### Data brief: maximum zone-centre phonon frequency without LO shift and band gap of crystals of space group P3m1 that contain sulfur

Calculations with PBEsol in GPAW gave the maximum zone-centre phonon frequency without LO shift and band gap of 14 crystals of space group P3m1 that contain sulfur, which are listed in the table.

```json
[
  {"crystal": "Cd4TeSeS2", "max. phonon at Γ, no LO shift (cm⁻¹)": 285.0, "band gap (eV)": 0.0},
  {"crystal": "BeHgS2", "max. phonon at Γ, no LO shift (cm⁻¹)": 583.3, "band gap (eV)": 0.8},
  {"crystal": "SnPbSeS", "max. phonon at Γ, no LO shift (cm⁻¹)": 198.0, "band gap (eV)": 0.0},
  {"crystal": "CdHgSeS", "max. phonon at Γ, no LO shift (cm⁻¹)": 254.3, "band gap (eV)": 0.0},
  {"crystal": "Mg2Hg2SeS3", "max. phonon at Γ, no LO shift (cm⁻¹)": 344.3, "band gap (eV)": 0.2},
  {"crystal": "CuHgTeS", "max. phonon at Γ, no LO shift (cm⁻¹)": 309.4, "band gap (eV)": 0.0},
  {"crystal": "BaHfS3", "max. phonon at Γ, no LO shift (cm⁻¹)": 366.7, "band gap (eV)": 1.4},
  {"crystal": "Cd2TeS", "max. phonon at Γ, no LO shift (cm⁻¹)": 259.6, "band gap (eV)": 0.0},
  {"crystal": "Mn2TeS", "max. phonon at Γ, no LO shift (cm⁻¹)": 293.9, "band gap (eV)": 0.0},
  {"crystal": "In2CS", "max. phonon at Γ, no LO shift (cm⁻¹)": 531.5, "band gap (eV)": 0.0},
  {"crystal": "CaZn3SeS3", "max. phonon at Γ, no LO shift (cm⁻¹)": 364.3, "band gap (eV)": 1.7},
  {"crystal": "MgHgS2", "max. phonon at Γ, no LO shift (cm⁻¹)": 328.5, "band gap (eV)": 0.8},
  {"crystal": "ZnSnSeS", "max. phonon at Γ, no LO shift (cm⁻¹)": 327.8, "band gap (eV)": 0.6},
  {"crystal": "HgPb2TeS2", "max. phonon at Γ, no LO shift (cm⁻¹)": 219.3, "band gap (eV)": 0.0}
]
```

The band gap mostly rose with the maximum zone-centre phonon frequency without LO shift across the table. Against this, In2CS had a higher maximum zone-centre phonon frequency without LO shift than ZnSnSeS (531.5 cm⁻¹ and 327.8 cm⁻¹), while its band gap was smaller (0.0 eV and 0.6 eV). The highest maximum zone-centre phonon frequency without LO shift in the table belonged to BeHgS2 (583.3 cm⁻¹), the lowest to SnPbSeS (198.0 cm⁻¹).